## Maximum atomic spin moment and degree of spin polarisation near the Fermi level of crystals that contain titanium

I run LDA calculations in GPAW for 7 crystals that contain titanium, and the table shows the resulting maximum atomic spin moment and degree of spin polarisation near the Fermi level. For the structures, I rely on relaxations done with PBE+D3(BJ) before the present calculations.

```json
[
  {"crystal": "TiBr3 (R-3)", "max. spin moment of an atom (μB)": 0.750, "degree of spin polarisation (%)": 99},
  {"crystal": "TiCl3 (R-3)", "max. spin moment of an atom (μB)": 0.718, "degree of spin polarisation (%)": 97},
  {"crystal": "TiVTe4 (P2/m)", "max. spin moment of an atom (μB)": 0.947, "degree of spin polarisation (%)": 33},
  {"crystal": "TiVTe2Se2 (Pm)", "max. spin moment of an atom (μB)": 0.796, "degree of spin polarisation (%)": 31},
  {"crystal": "TiPTe3 (R-3)", "max. spin moment of an atom (μB)": 0.359, "degree of spin polarisation (%)": 16},
  {"crystal": "TiPSe3 (R-3)", "max. spin moment of an atom (μB)": 0.297, "degree of spin polarisation (%)": 11},
  {"crystal": "TiReTe2S2 (P-6m2)", "max. spin moment of an atom (μB)": 0.067, "degree of spin polarisation (%)": 3}
]
```

As a rule, though not a strict one, a crystal with a higher degree of spin polarisation near the Fermi level also has a larger maximum atomic spin moment. Against this tendency, TiBr3 has a higher degree of spin polarisation near the Fermi level than TiVTe4 (99 % against 33 %) and yet a smaller maximum atomic spin moment (0.750 μB against 0.947 μB). The maximum atomic spin moment is largest for TiVTe4, at 0.947 μB, and smallest for TiReTe2S2, at 0.067 μB.